**Data brief: maximum shift of a host atom, outward shift of the neighbours and defect formation energy of point defects in crystals that contain phosphorus**

The table lists the maximum shift of a host atom, outward shift of the neighbours and defect formation energy of 12 point defects in crystals that contain phosphorus, calculated with PBEsol in VASP.

\begin{tabular}{lrrrrr}
\hline
crystal & crystal structure & defect & max. shift of a host atom (Å) & mean outward shift of neighbours (Å) & defect formation energy (eV) \\
\hline
GaB4P5 & Cm & P vacancy (site 1 of 5), cell of 29 atoms & 0.325 & 0.257 & 5.21 \\
Al2InP3 & Imm2 & Al-on-P antisite (next to 2 Al and 2 In), cell of 30 atoms & 0.230 & 0.107 & 3.65 \\
Ga2InP3 & I-4m2 & P-on-Ga antisite, cell of 30 atoms & 0.120 & 0.033 & 2.62 \\
In2AsP & P-4m2 & As-on-In antisite, cell of 32 atoms & 0.058 & -0.021 & 1.72 \\
GaIn4As2P3 & R3m & In-on-P antisite (site 1 of 3), cell of 30 atoms & 0.177 & 0.157 & 1.54 \\
LuNiP & half-Heusler & Lu vacancy, cell of 23 atoms & 0.926 & -0.926 & 1.37 \\
Ni2P & P-62m & Ni vacancy (4-fold site), cell of 26 atoms & 0.130 & -0.085 & 1.03 \\
Al6InP7 & R3m & In-on-Al antisite (site 4 of 6), cell of 42 atoms & 0.144 & 0.135 & 0.77 \\
AlGaSbP & P3m1 & Sb-on-P antisite, cell of 36 atoms & 0.239 & 0.202 & 0.40 \\
Al5GaP6 & P31m & Ga-on-Al antisite (site 1 of 2), cell of 36 atoms & 0.008 & -0.005 & 0.37 \\
In4SbP3 & P-43m & P-on-Sb antisite, cell of 32 atoms & 0.186 & -0.186 & -0.54 \\
AlGaIn2P4 & R3m & Al-on-In antisite (site 2 of 2), cell of 32 atoms & 0.146 & -0.126 & -0.82 \\
\hline
\end{tabular}

The maximum shift of a host atom of the Lu vacancy in LuNiP is the largest in the table, at 0.926 Å, and that of the Ga-on-Al antisite in Al5GaP6 the smallest, at 0.008 Å. The maximum shift of a host atom does not follow the defect formation energy in any clear way here. The defects are neutral, and their energies are for atoms exchanged with the pure elements.